# Data set on crystals of three elements: formation energy, transverse speed of sound, shear modulus and volume per atom

Calculated values of formation energy, transverse speed of sound, shear modulus and volume per atom are given for 19 crystals of three elements. All calculations were carried out in UPET at the PET-OMat-S+D3(BJ) level.

```
crystal      structure  formation energy (eV/atom)  transverse speed of sound (km/s)  shear modulus (GPa)  volume per atom (Å³)
K8Se3S           Pm-3m                     -1.1421                             1.759                  7.0                 35.80
ZnHg4Te5          Imm2                     -0.1399                             1.378                 14.1                 33.66
Cd3PbSe4            Cm                     -0.4801                             1.249                  9.7                 28.77
Mg3HgSe4         P-43m                     -0.9487                             1.717                 13.5                 26.71
Ga2TeSe2            P1                     -0.4653                             2.005                 21.3                 26.69
CdHg2S3         Cmc2_1                     -0.3548                             1.518                 15.1                 25.72
Ga3InAs4         P-4m2                     -0.2452                             2.481                 32.8                 24.30
ZnHg2S3          I-4m2                     -0.4041                             1.698                 19.1                 23.58
Ga2InP3           P3m1                     -0.3012                             3.015                 39.8                 21.94
Ga5InP6           P3m1                     -0.3425                             3.176                 43.0                 21.07
GaAlP2             R3m                     -0.4913                             3.884                 49.1                 20.22
LuNiSb    half-Heusler                     -0.9234                             2.670                 71.3                 19.66
AgSi2P3           Imm2                     -0.1098                             3.215                 38.7                 19.01
TiCoBi    half-Heusler                     -0.3237                             2.572                 65.7                 17.61
ScIn2N3         Cmc2_1                     -0.6211                             2.889                 48.0                 15.24
YInN2         I4_1/amd                     -0.9080                             3.706                 96.9                 13.63
LiInC     half-Heusler                      0.3470                             3.468                 69.4                 12.83
ScInN2          P4/mmm                     -0.9447                             4.274                118.5                 12.02
AlBN2             P3m1                     -1.0888                             6.522                141.7                  8.20
```

The transverse speeds of sound range from 1.249 km/s for Cd3PbSe4 to 6.522 km/s for AlBN2. When the crystals are compared in pairs, the one with the higher shear modulus usually also has the higher transverse speed of sound. Compare TiCoBi and AgSi2P3: the shear modulus is higher for TiCoBi (65.7 GPa against 38.7 GPa), whereas the transverse speed of sound of TiCoBi is lower (2.572 km/s against 3.215 km/s). This does not follow the tendency. A mean transverse speed of sound of 4.348 km/s is obtained for the 4 crystals that contain nitrogen, compared with 2.387 km/s for the others.